**Computed effective hole mass and minimum direct gap for a set of crystals that contain indium**

For 10 crystals that contain indium we collect here the effective hole mass and minimum direct gap, obtained from calculations with r2SCAN+D3(BJ) in VASP. The crystal structures had been relaxed beforehand with r2SCAN. Only the mean atomic mass is not a calculated quantity here. It is determined by the chemical formula.

| crystal | mean atomic mass (u) | hole mass (mₑ) | minimum direct gap (eV) |
|---|---|---|---|
| MgAlInO4 (Imma) | 33 | 1.42 | 3.4 |
| MgZnGa2In2O8 (Pm) | 42 | 1.85 | 2.2 |
| InI (Cmcm) | 121 | 0.27 | 1.6 |
| AlIn5P6 (Cm) | 66 | 0.23 | 1.4 |
| Al2Ga2InAs5 (Cm) | 68 | 0.18 | 1.3 |
| In6AsP5 (C222) | 77 | 0.14 | 0.9 |
| AlGaIn4As6 (Cm) | 84 | 0.08 | 0.5 |
| Ga3In2As4P (R3m) | 77 | 0.10 | 0.4 |
| In3As2P (Pmm2) | 88 | 0.08 | 0.4 |
| In3SbP2 (I-4m2) | 88 | 0.08 | 0.3 |

For the 5 crystals that contain arsenic, the effective hole mass averages 0.12 mₑ. The other crystals in the table average 0.77 mₑ. Crystals with a larger effective hole mass mostly show a larger minimum direct gap too, even if a few do not follow this pattern. One exception is Ga3In2As4P: its effective hole mass of 0.10 mₑ is larger than that of AlGaIn4As6 (0.08 mₑ), but its minimum direct gap, 0.4 eV, is smaller than the 0.5 eV of AlGaIn4As6.